The table gives maximum shift of a host atom, outward shift of the neighbours and defect formation energy of 9 point defects in crystals that contain sulfur. These are calculated values, obtained with SevenNet-l3i5 in SevenNet 0.13.0.

```
crystal	crystal structure	defect	max. shift of a host atom (Å)	mean outward shift of neighbours (Å)	defect formation energy (eV)
Zn5CdS6	P3m1	S vacancy (site 4 of 6), cell of 35 atoms	0.91	0.0	3.79
Zn5TeSeS3	R3m	Te-on-S antisite (site 2 of 3), cell of 30 atoms	0.23	0.2	0.89
CoS2	Pa-3	Co vacancy, cell of 23 atoms	0.08	0.1	1.20
Zn5Se2S3	Cm	Zn vacancy (site 5 of 5), cell of 29 atoms	0.12	0.0	3.73
Cd3TeS2	P3m1	Cd vacancy (next to 1 S and 3 Te), −3% biaxial strain in the (0001) plane, cell of 23 atoms	0.39	-0.3	0.80
PtS	P4_2/mmc	Pt vacancy, −1% biaxial strain in the (001) plane, cell of 31 atoms	0.16	-0.1	0.85
TiSnSeS3	Ima2	Sn vacancy, cell of 23 atoms	1.83	-0.3	2.43
SnSeS	–	Se vacancy, sheet, cell of 35 atoms	0.32	0.3	0.38
Zn2SeS	P3m1	Zn vacancy (next to 3 S and 1 Se), +3% biaxial strain in the (0001) plane, cell of 35 atoms	0.14	0.0	3.13
```

Knowing the defect formation energy of a crystal in this table does not help predict its outward shift of the neighbours. The S vacancy in Zn5CdS6 has the highest defect formation energy in the table, at 3.79 eV. The Se vacancy in SnSeS has the lowest, at 0.38 eV. Mean defect formation energy: 2.88 eV for the 4 crystals that contain zinc, 1.13 eV for the rest. Each defect is neutral. Its energy counts atoms as exchanged with the pure elements.